### Calculated density of states near the Fermi level and mean nearest-neighbour distance of films with (010) faces

Below, 11 films with (010) faces are compared by their density of states near the Fermi level and mean nearest-neighbour distance, each calculated with r2SCAN as implemented in the unnamed code.

\begin{tabular}{lrrrr}
\hline
crystal & crystal structure & film & DOS within 0.2 eV of the Fermi level (states/eV per atom) & mean nearest-neighbour distance (Å) \\
\hline
ScWO4(010) & Cmmm & 10.4 Å & 0.484 & 1.9653 \\
Ba3IrSeO5(010) & – & 12 Å, Se at the surface & 0.311 & 2.1909 \\
CoPtSi2(010) & Pmc2\_1 & 11.8 Å & 0.283 & 2.2745 \\
WP2(010) & Cmc2\_1 & 5.6 Å & 0.664 & 2.3023 \\
LiCo2CuSi4(010) & – & 11 Å, Li at the surface & 0.379 & 2.3115 \\
Al3CoRhRu(010) & Amm2 & 8.3 Å & 0.545 & 2.4975 \\
PtRu2(010) & Immm & 3.8 Å & 1.679 & 2.5523 \\
Ti2SiGe(010) & – & 7 Å, Ge at the surface & 0.652 & 2.6284 \\
TiSi(010) & – & 8 Å, Ti at the surface & 0.729 & 2.6342 \\
Ti5Nb(010) & Cm & 5.7 Å & 1.327 & 2.7005 \\
Ba5LaAl4Si4(010) & – & 10 Å, La at the surface & 0.711 & 2.8620 \\
\hline
\end{tabular}

Broadly, crystals with a larger mean nearest-neighbour distance also tend to have a higher density of states near the Fermi level. Ba5LaAl4Si4(010) does not fit this tendency: its mean nearest-neighbour distance is larger than that of PtRu2(010) (2.8620 Å against 2.5523 Å), yet its density of states near the Fermi level is lower (0.711 states/eV per atom against 1.679 states/eV per atom). The tendency fails for CoPtSi2(010) and ScWO4(010) too. Here CoPtSi2(010) is the one with the larger mean nearest-neighbour distance, 2.2745 Å as opposed to 1.9653 Å, while its density of states near the Fermi level is lower than that of ScWO4(010) (0.283 states/eV per atom and 0.484 states/eV per atom). The 3 crystals that contain cobalt have a mean density of states near the Fermi level of 0.402 states/eV per atom, compared with 0.820 states/eV per atom for the rest.